### Calculated band gaps for crystals that contain germanium

I calculated the band gaps of 8 crystals that contain germanium with AM05, using Quantum ESPRESSO, and the values are collected in the table below. I should mention that the geometries were relaxed beforehand with PBEsol. The mean atomic mass I list is simply worked out from the formula of each crystal. As usual for AM05, the calculated band gaps are likely smaller than the measured ones.

| crystal | mean atomic mass (u) | band gap (eV) |
|---|---|---|
| Mo3Ge (Pm-3n) | 90 | 0.000 |
| Tl2GeSnCl6 (P4/mmm) | 81 | 0.000 |
| Si3Ge4Pb2C (R3m) | 80 | 0.000 |
| La2PtGeO6 (R-3) | 64 | 0.000 |
| Si3Ge5 (P3m1) | 56 | 0.179 |
| SiGe (zinc blende) | 50 | 0.528 |
| GeO2 (P6_222) | 35 | 2.986 |
| Si3Ge3N8 (Pm) | 30 | 3.121 |

I see a general trend: a larger band gap usually comes with a lower mean atomic mass.